The table below lists the maximum shift of a host atom, defect formation energy and outward shift of the neighbours of 16 point defects in crystals that contain vanadium, all calculated with SevenNet-l3i5 in SevenNet.

\begin{tabular}{lrrrrr}
\hline
crystal & crystal structure & defect & max. shift of a host atom (Å) & defect formation energy (eV) & mean outward shift of neighbours (Å) \\
\hline
VS2 & – & S vacancy, sheet, cell of 35 atoms & 0.296 & -0.31 & 0.3 \\
VFe2Sn & Heusler & Sn-on-Fe antisite, cell of 32 atoms & 0.188 & 2.61 & 0.2 \\
TaNbVN3 & P3m1 & Ta vacancy, cell of 23 atoms & 0.132 & 2.53 & 0.1 \\
TiVCN & R3m & N vacancy, cell of 27 atoms & 0.124 & 1.25 & 0.1 \\
Ta2VC3 & P-3m1 & C vacancy (next to 3 Ta and 3 V), cell of 23 atoms & 0.129 & 0.41 & 0.1 \\
ZrV2 & cubic Laves & Zr vacancy, cell of 23 atoms & 0.159 & 3.15 & 0.1 \\
Ti3VSi2C2 & P3m1 & C vacancy (next to 6 Ti), cell of 31 atoms & 0.084 & 2.32 & 0.1 \\
VAlFe2 & Heusler & V-on-Fe antisite, cell of 32 atoms & 0.078 & 1.31 & 0.1 \\
VW2N3 & R32 & W-on-V antisite, cell of 24 atoms & 0.059 & 2.08 & 0.0 \\
RbVBr3 & P6\_3/mmc & Rb vacancy, cell of 29 atoms & 0.123 & 2.00 & 0.0 \\
TiV3Al2C2 & P3m1 & Al-on-V antisite (site 1 of 3), cell of 32 atoms & 0.049 & 1.32 & 0.0 \\
TaVC & P3m1 & C vacancy, cell of 26 atoms & 0.031 & 2.20 & 0.0 \\
VCo2MoSi2 & P-4m2 & Co-on-V antisite, cell of 24 atoms & 0.068 & 1.19 & 0.0 \\
VCoSi & half-Heusler & Co-on-V antisite, cell of 24 atoms & 0.045 & 1.14 & 0.0 \\
VWN2 & P6\_3/mmc & W vacancy, cell of 31 atoms & 0.264 & 1.44 & 0.0 \\
Nb4VS8 & P6\_3/mmc & Nb vacancy (site 2 of 2), cell of 25 atoms & 0.131 & 4.95 & 0.0 \\
\hline
\end{tabular}

The two ends of the range in defect formation energy are marked by the Nb vacancy in Nb4VS8, with 4.95 eV, and by the S vacancy in VS2, with -0.31 eV. Comparing the maximum shift of a host atom with the defect formation energy across the table reveals no clear trend. Although the maximum shift of a host atom of the C vacancy in Ta2VC3 (0.129 Å) is close to that of the Nb vacancy in Nb4VS8 (0.131 Å), the defect formation energy is 0.41 eV for the one and 4.95 eV for the other. All defects considered here are neutral. Their energies are given for atoms exchanged with the pure elements.